## Table of Poisson's ratio, transverse speed of sound, shear modulus and minimum optical phonon frequency: crystals that contain iodine

The following table holds 8 crystals that contain iodine together with their Poisson's ratio, transverse speed of sound, shear modulus and minimum optical phonon frequency, all calculated by me with SevenNet-l3i5 in SevenNet.

| crystal | Poisson's ratio | transverse speed of sound (km/s) | shear modulus (GPa) | min. optical phonon at Γ (cm⁻¹) |
|---|---|---|---|---|
| Ca4TeCI2 (C2/m) | 0.2443 | 1.9 | 13 | 44 |
| SrHfI2 (P-3m1) | 0.2674 | 1.9 | 25 | 61 |
| Bi4PIO4 (C2/m) | 0.2748 | 1.7 | 25 | 25 |
| BaSrIN (R3m) | 0.2974 | 1.8 | 17 | 49 |
| CuAgHgI4 (P222) | 0.3022 | 1.0 | 6 | 27 |
| Cs2HfI3Br3 (R3m) | 0.3105 | 0.9 | 3 | 15 |
| Na2HIO (Pnma) | 0.3180 | 1.4 | 5 | 24 |
| Ni2PI (Pmn2_1) | 0.3850 | 1.7 | 18 | 64 |

Crystals with a higher minimum optical phonon frequency mostly have a higher transverse speed of sound as well. Not every pair follows this. For Ni2PI the minimum optical phonon frequency is 64 cm⁻¹ and for Ca4TeCI2 it is 44 cm⁻¹, so Ni2PI has the higher minimum optical phonon frequency, yet the transverse speed of sound of Ni2PI, 1.7 km/s, is lower than that of Ca4TeCI2, 1.9 km/s. I find the highest minimum optical phonon frequency for Ni2PI (64 cm⁻¹) and the lowest for Cs2HfI3Br3 (15 cm⁻¹).